**Computed band gap, lattice parameter b and density of states near the Fermi level for a set of crystals of space group Pm that contain sulfur**

The table lists the band gap, lattice parameter b and density of states near the Fermi level of 8 crystals of space group Pm that contain sulfur, calculated with LDA in VASP.

| crystal | band gap (eV) | b (Å) | DOS within 0.2 eV of the Fermi level (states/eV per atom) |
|---|---|---|---|
| SiSnTe2S2 | 0.000 | 3.505 | 0.387 |
| TiSnTe2S2 | 0.000 | 3.571 | 0.343 |
| GeSnTe2S2 | 0.000 | 3.785 | 0.395 |
| MnCdSb2S2 | 0.000 | 3.609 | 0.485 |
| HfSnTe2S2 | 0.000 | 3.701 | 0.268 |
| CdFeSb2S2 | 0.000 | 3.697 | 0.629 |
| TaVS5 | 0.000 | 4.120 | 0.489 |
| CdCoSb2S2 | 0.000 | 3.720 | 0.257 |

A comparison of the density of states near the Fermi level with the lattice parameter b revealed no systematic connection for these crystals. Among these crystals, the lattice parameter b reached its maximum of 4.120 Å for TaVS5 and its minimum of 3.505 Å for SiSnTe2S2.

Calculations with LDA generally underestimate band gaps relative to measurement. These results do not indicate whether every crystal can be made. Some of the structures exist only as theoretical proposals.